## Results for crystals that contain tin: density and volume per atom

Here the calculated density and volume per atom are shown for 9 crystals that contain tin. The values come from r2SCAN calculations carried out in VASP 6.6.1.

```
crystal             density (g/cm³)  volume per atom (Å³)
Hf2SnO6 (Immm)                9.821                  10.7
Si3Sn (Pmma)                  3.643                  23.1
SiSn (P-3m1)                  4.493                  27.1
ZrHfSiSnO8 (Pmm2)             6.280                  12.0
ZnCuAgSnTe4 (Aem2)            5.910                  30.4
Cs2SnSe3 (C2/m)               4.169                  41.3
Si3Ge4Sn2C (Imm2)             4.847                  21.4
GeSnTe2 (P4/mmm)              6.273                  29.6
CoNi2Cu3Sn2 (Pm)              9.565                  13.1
```

As a general tendency, the density and the volume per atom move in opposite directions: crystals whose density is higher usually have a smaller volume per atom. One exception is ZnCuAgSnTe4 compared with Si3Sn: its density is higher, 5.910 g/cm³ against 3.643 g/cm³, but its volume per atom of 30.4 Å³ is larger than the 23.1 Å³ of Si3Sn.

Although ZnCuAgSnTe4 has the larger volume per atom, it is the denser of the two, because its atoms are heavier on average: 108.24 u against 50.74 u for Si3Sn. Density is the mean atomic mass divided by the volume per atom, so this difference in mass accounts for the result. At 9.821 g/cm³, the density of Hf2SnO6 is the highest in this set, while Si3Sn has the lowest density, 3.643 g/cm³.